### Calculated distance to the site's neighbours and change in volume per atom for point defects in crystals that contain cadmium

I ran r2SCAN calculations in GPAW 26.7.0 for 12 point defects in crystals that contain cadmium. The table gives their distance to the site's neighbours and change in volume per atom.

| crystal | crystal structure | defect | mean distance to neighbours (Å) | change in volume (%) |
|---|---|---|---|---|
| ZnCd3O4 | P-43m | Al-doped, cell of 32 atoms | 1.7954 | -0.8 |
| ZnCdHgS3 | P3m1 | 25% Ag | 2.4622 | -0.9 |
| Cd5HgTe3S3 | P3m1 | 16.7% Bi | 2.9237 | 0.3 |
| MgCdC2O6 | R-3 | Ca-doped, cell of 40 atoms | 2.2854 | 3.9 |
| CdHg4S5 | Imm2 | 20% As | 2.6002 | 1.4 |
| CdPbTeSe | R3m | 25% Cl | 3.0988 | -1.2 |
| Y2CdP2Br2 | R3m | 12.5% Se | 2.8603 | -1.3 |
| Cd2TeSe | Pmn2_1 | 25% Bi | 2.8427 | 0.4 |
| Cd2HgTe2Se | P3m1 | 12.5% As | 2.5747 | -2.2 |
| Cd4Se3S | P-43m | Al-doped, cell of 32 atoms | 2.3983 | -0.3 |
| Zn2Cd2TeS3 | P3m1 | 25% In | 2.6331 | 5.7 |
| Cd3SeS2 | I4/mmm | 25% As | 2.7848 | 1.5 |

Zn2Cd2TeS3 with 25% In comes out with the largest change in volume per atom, 5.7 %. At the other end is Cd2HgTe2Se with 12.5% As, with -2.2 %. I see no clear relation between change in volume per atom and distance to the site's neighbours in this table.